# Table of effective electron mass and minimum direct gap for crystals of space group I4mm

The values of effective electron mass and minimum direct gap in this table are calculated, not measured. They come from mBJ runs in VASP 6.6.1 for 9 crystals of space group I4mm. The crystal structures had been relaxed with PBE before these calculations. Mean atomic masses are taken from the formulas.

```json
[
  {"crystal": "YInBN3", "electron mass (mₑ)": 0.4, "minimum direct gap (eV)": 0.79, "mean atomic mass (u)": 42.76},
  {"crystal": "LaLuMgO4", "electron mass (mₑ)": 1.7, "minimum direct gap (eV)": 4.40, "mean atomic mass (u)": 57.45},
  {"crystal": "TaSbO5", "electron mass (mₑ)": 0.9, "minimum direct gap (eV)": 3.36, "mean atomic mass (u)": 54.67},
  {"crystal": "ZrTiGe2O6", "electron mass (mₑ)": 0.5, "minimum direct gap (eV)": 3.33, "mean atomic mass (u)": 38.03},
  {"crystal": "LaMgScO4", "electron mass (mₑ)": 1.1, "minimum direct gap (eV)": 4.10, "mean atomic mass (u)": 38.88},
  {"crystal": "YAlInN3", "electron mass (mₑ)": 0.2, "minimum direct gap (eV)": 1.80, "mean atomic mass (u)": 45.45},
  {"crystal": "YGaInN3", "electron mass (mₑ)": 0.1, "minimum direct gap (eV)": 1.28, "mean atomic mass (u)": 52.58},
  {"crystal": "KLi2AuO2", "electron mass (mₑ)": 1.2, "minimum direct gap (eV)": 4.38, "mean atomic mass (u)": 46.99},
  {"crystal": "CaYScO4", "electron mass (mₑ)": 0.8, "minimum direct gap (eV)": 4.89, "mean atomic mass (u)": 33.99}
]
```

The effective electron mass ranges from 0.1 mₑ for YGaInN3 to 1.7 mₑ for LaLuMgO4. Where the minimum direct gap is larger, the effective electron mass is mostly larger too. CaYScO4 and LaMgScO4 do not fit the tendency. The minimum direct gap is 4.89 eV for CaYScO4 and 4.10 eV for LaMgScO4. The effective electron mass is 0.8 mₑ for CaYScO4 and 1.1 mₑ for LaMgScO4, so the effective electron mass of CaYScO4 is smaller. Split the table into the 3 crystals that contain indium and the rest. The mean effective electron mass is 0.2 mₑ for the first group and 1.0 mₑ for the second.